In the following table I have gathered the Fermi velocity and density of states near the Fermi level of 12 crystals of two elements, which were obtained from rSCAN calculations carried out in GPAW. These calculations start from crystal structures which had been relaxed with r2SCAN beforehand. Unlike the other columns, the mean atomic mass was not calculated but taken from the formula of each crystal.

```
crystal     structure  mean Fermi velocity (×10⁵ m/s)  DOS within 0.2 eV of the Fermi level (states/eV per atom)  mean atomic mass (u)
SiC           WC type                            11.4                                                       0.26                 20.05
Mg2Ni    antifluorite                             7.9                                                       0.37                 35.77
GaP         rock salt                             8.1                                                       0.51                 50.35
MoN       zinc blende                             3.7                                                       1.07                 54.98
MoN           WC type                             6.4                                                       0.54                 54.98
Al2In       CdI2 type                            13.5                                                       0.41                 56.26
SiSn            I-4m2                            12.7                                                       0.38                 73.40
NbRh           P4/mmm                             6.3                                                       0.80                 97.91
PtGe2          P6/mmm                             6.3                                                       0.67                113.45
TaRu3      Cu3Au type                             5.1                                                       1.06                121.04
PdPt3            Cmmm                             3.3                                                       1.80                172.91
InAu3      Cu3Au type                            13.2                                                       0.29                176.43
```

- At 1.80 states/eV per atom, the density of states near the Fermi level of PdPt3 is the highest in the table, whereas SiC has the lowest density of states near the Fermi level, with 0.26 states/eV per atom.
- In most cases, the crystals with a higher Fermi velocity are the ones whose density of states near the Fermi level is lower, so the two properties tend to change in opposite directions.
- When Al2In and SiC are compared, the tendency is reversed: Al2In has the higher Fermi velocity, 13.5 ×10⁵ m/s against 11.4 ×10⁵ m/s, yet its density of states near the Fermi level is higher, 0.41 states/eV per atom against 0.26 states/eV per atom.